**Elastic constant C13 and Young's modulus for crystals of space group I4_1/amd that contain oxygen**

Each row is one of 9 crystals of space group I4_1/amd that contain oxygen. The columns hold elastic constant C13 and Young's modulus. The values come from SevenNet-0 calculations run in SevenNet.

<table>
<tr><th>crystal</th><th>C13 (GPa)</th><th>Young's modulus (GPa)</th></tr>
<tr><td>BSbO4</td><td>145</td><td>284.27</td></tr>
<tr><td>HfSiO4</td><td>138</td><td>256.57</td></tr>
<tr><td>ZrSiO4</td><td>136</td><td>236.29</td></tr>
<tr><td>SnSiO4</td><td>141</td><td>231.47</td></tr>
<tr><td>HfNbO4</td><td>128</td><td>198.93</td></tr>
<tr><td>TiO2</td><td>139</td><td>134.59</td></tr>
<tr><td>HfO2</td><td>133</td><td>131.99</td></tr>
<tr><td>CaZnO2</td><td>99</td><td>127.26</td></tr>
<tr><td>SnO2</td><td>106</td><td>108.72</td></tr>
</table>

The Young's moduli mostly follow the elastic constants C13. A crystal with a higher elastic constant C13 usually has a higher Young's modulus. SnSiO4 and HfSiO4 run against this tendency. The elastic constant C13 of SnSiO4 is higher, at 141 GPa against 138 GPa. Yet its Young's modulus is lower, at 231.47 GPa against 256.57 GPa. The Young's modulus ranges from 108.72 GPa for SnO2 to 284.27 GPa for BSbO4. HfSiO4 and TiO2 are close in elastic constant C13 (138 GPa and 139 GPa). They are far apart in Young's modulus (256.57 GPa and 134.59 GPa). For the 3 crystals that contain silicon, the Young's modulus averages 241.44 GPa. For all others it averages 164.29 GPa.